## Calculated elastic constant C33 and lattice parameter a across crystals of space group P6/mmm that contain lanthanum

The table lists the elastic constant C33 and lattice parameter a of 14 crystals of space group P6/mmm that contain lanthanum, which we calculate with PET-OMat-S in UPET 0.3.1.

\begin{tabular}{lrr}
\hline
crystal & C33 (GPa) & a (Å) \\
\hline
LaYRh6Sn4 & 276 & 5.816 \\
LaYCo6Sn4 & 263 & 5.599 \\
NaLaPt10 & 346 & 5.437 \\
LaOs3Sn2 & 322 & 5.710 \\
LaFe3Sn2 & 146 & 5.607 \\
LaTiPb4 & 100 & 5.435 \\
LaYAl4Rh6 & 239 & 5.645 \\
LaYGe4 & 89 & 4.453 \\
LaAg2 & 42 & 4.862 \\
LaFe5 & 167 & 5.186 \\
ThLaAg4 & 69 & 4.873 \\
RbLi4La & 14 & 5.288 \\
LaRh5 & 307 & 5.296 \\
LaNi3Sn2 & 207 & 5.687 \\
\hline
\end{tabular}

The lattice parameter a reaches its maximum for LaYRh6Sn4 (5.816 Å) and its minimum for LaYGe4 (4.453 Å). A larger lattice parameter a tends to go with a higher elastic constant C33 in this set. One exception involves LaFe3Sn2 and LaRh5. The lattice parameter a of LaFe3Sn2 is larger (5.607 Å against 5.296 Å), but its elastic constant C33 is lower (146 GPa against 307 GPa).